**Point defects in crystals that contain magnesium compared by defect formation energy, gap between filled and empty levels and maximum shift of a host atom**

For 9 point defects in crystals that contain magnesium, the table gives defect formation energy, gap between filled and empty levels and maximum shift of a host atom. Everything in it was computed with r2SCAN in the unnamed plane-wave code.

```
crystal      crystal structure                                             defect  defect formation energy (eV)  gap between filled and empty levels (eV)  max. shift of a host atom (Å)
MgZnCd2S2O2               Amm2                       Cd vacancy, cell of 31 atoms                           5.2                                      0.00                           0.73
MgSnO2                  P2_1/m                  Sn interstitial, cell of 33 atoms                           2.8                                      0.37                           1.78
Mg3Pb4Se4S3                R3m  Pb-on-Mg antisite (site 3 of 3), cell of 42 atoms                           1.7                                      0.70                           0.24
MgTiO3                    C2/m          O vacancy (4-fold site), cell of 29 atoms                           6.0                                      0.81                           0.10
La4MgS6O                P6_3mc          S vacancy (5-fold site), cell of 23 atoms                           4.5                                      1.03                           0.37
MgTe                 NiAs type                  Te interstitial, cell of 49 atoms                           4.4                                      1.66                           1.30
MgCdSeS                   Pmm2                 S-on-Se antisite, cell of 32 atoms                          -0.3                                      2.18                           0.10
MgSb2O6               P4_2/mnm                   O interstitial, cell of 37 atoms                           2.4                                      2.20                           0.72
MgSiO3                     R-3                        O vacancy, cell of 39 atoms                           7.0                                      4.39                           0.16
```

At the top end for defect formation energy is the O vacancy in MgSiO3 with 7.0 eV. At the bottom is the S-on-Se antisite in MgCdSeS with -0.3 eV. There's no clear trend linking the defect formation energy to the maximum shift of a host atom among these crystals. Taking the 6 crystals that contain oxygen as one group, their mean defect formation energy is 4.7 eV, while the other crystals average 1.9 eV.

Defect energies are for neutral defects, with atoms exchanged with the pure elements.